### Crystals of space group P-62m that contain phosphorus: formation energy and net spin moment per atom

This table gives calculated values of formation energy and net spin moment per atom for 8 crystals of space group P-62m that contain phosphorus. The calculations were done with PBE in VASP.

```json
[
  {"crystal": "Mn3Cu3AsP2", "formation energy (eV/atom)": -0.07, "net moment per atom (μB)": 1.0},
  {"crystal": "CrFePt2P2", "formation energy (eV/atom)": -0.28, "net moment per atom (μB)": 0.8},
  {"crystal": "Mn3Pd3AsP2", "formation energy (eV/atom)": -0.33, "net moment per atom (μB)": 1.2},
  {"crystal": "Mn3Ru3AsP2", "formation energy (eV/atom)": -0.37, "net moment per atom (μB)": 1.3},
  {"crystal": "Mn3Ni3AsP2", "formation energy (eV/atom)": -0.44, "net moment per atom (μB)": 0.9},
  {"crystal": "CrFeCo2P2", "formation energy (eV/atom)": -0.55, "net moment per atom (μB)": 0.6},
  {"crystal": "V4BAsP", "formation energy (eV/atom)": -0.60, "net moment per atom (μB)": 0.0},
  {"crystal": "Ta3V7P6", "formation energy (eV/atom)": -0.78, "net moment per atom (μB)": 0.0}
]
```

Splitting the table in two is useful here: the 4 crystals that contain manganese average 1.1 μB in net spin moment per atom, and the others average 0.3 μB. In most cases, a crystal whose formation energy is higher also has a larger net spin moment per atom. Compare Mn3Cu3AsP2 with Mn3Ru3AsP2. Although Mn3Cu3AsP2 has the higher formation energy of the two (-0.07 eV/atom and -0.37 eV/atom), its net spin moment per atom of 1.0 μB is smaller than the 1.3 μB of Mn3Ru3AsP2.